The table below lists the elastic constant C12, minimum direct gap, elastic constant C44 and shear modulus of 9 crystals that contain carbon, all of which I calculated with r2SCAN in the unnamed plane-wave code.

\begin{tabular}{lrrrr}
\hline
crystal & C12 (GPa) & minimum direct gap (eV) & C44 (GPa) & shear modulus (GPa) \\
\hline
SiC (P-6m2) & 89.13 & 3.19 & 115.8 & 171.90 \\
Rb2PdC2 (P-3m1) & 18.21 & 1.73 & 5.0 & 14.26 \\
MgZn3C4N8 (R-3m) & 65.97 & 3.05 & 8.9 & 32.49 \\
K2PdC2 (P-3m1) & 18.45 & 1.60 & 6.0 & 16.20 \\
SiC7 (P3m1) & 95.19 & 3.82 & 306.7 & 355.73 \\
TiSiC2 (R3m) & 107.94 & 1.65 & 35.5 & 77.23 \\
Cs2PdC2 (P-3m1) & 17.89 & 1.95 & 4.2 & 12.30 \\
AlCuC2O6 (R-3) & 86.46 & 1.83 & 5.5 & 28.42 \\
SnC (zinc blende) & 97.06 & 0.97 & 123.6 & 92.35 \\
\hline
\end{tabular}

The elastic constant C12 ranges from 17.89 GPa for Cs2PdC2 to 107.94 GPa for TiSiC2. Crystals with a higher shear modulus mostly have a higher elastic constant C12 as well, though this is a tendency and not a strict rule. For SiC and TiSiC2, the relation is reversed. The shear modulus of SiC is higher (171.90 GPa against 77.23 GPa), but its elastic constant C12 is lower (89.13 GPa against 107.94 GPa). Averaged over the 3 crystals that contain palladium, the elastic constant C12 is 18.18 GPa. For the remaining crystals the average is 90.29 GPa. For K2PdC2 18.45 GPa, Rb2PdC2 18.21 GPa, Cs2PdC2 17.89 GPa, where only one element changes down a group, I found that the elastic constant C12 goes down with each step.